**Comparing density of states near the Fermi level and work function across films that contain carbon**

The following table covers 12 films that contain carbon. It shows their calculated density of states near the Fermi level and work function, obtained with r2SCAN in VASP. A different method, PBEsol, was used to relax the structures first.

```
crystal,crystal structure,film,DOS within 0.2 eV of the Fermi level (states/eV per atom),work function (eV)
Zr5C2N3(100),C2/m,3.6 Å,0.352,2.68
TiNbCN(110),P4/mmm,8.7 Å,0.380,3.25
YB2C2(101),P4/mbm,10.2 Å,0.184,3.43
Ti5VC6(010),C2/m,13.6 Å,0.276,3.67
LaRh2B2C(100),I4/mmm,3.9 Å,0.363,3.69
Nb2CS(11-20),P6_3/mmc,4.9 Å,0.441,3.84
W2C(001),Pbcn,7.8 Å,0.562,3.98
NbC(11-20),P6_3/mmc,4.7 Å,0.412,4.01
Ta2Nb2CN3(010),C2/m,7.5 Å,0.552,4.19
VC(001),rock salt,18.5 Å,0.517,4.26
Ge4SnC(11-20),P3m1,3.9 Å,0.701,4.60
Ta3CN2(010),Imm2,4.5 Å,0.893,4.69
```

Ta3CN2(010) has the highest density of states near the Fermi level in the table, 0.893 states/eV per atom. At the other end, YB2C2(101) has the lowest density of states near the Fermi level, 0.184 states/eV per atom. On the whole, a larger work function goes with a higher density of states near the Fermi level in this table. A few crystals may not follow this. YB2C2(101) and Zr5C2N3(100) go against this tendency. YB2C2(101) has the larger work function of the two (3.43 eV and 2.68 eV), but its density of states near the Fermi level of 0.184 states/eV per atom is lower than that of Zr5C2N3(100), which is 0.352 states/eV per atom.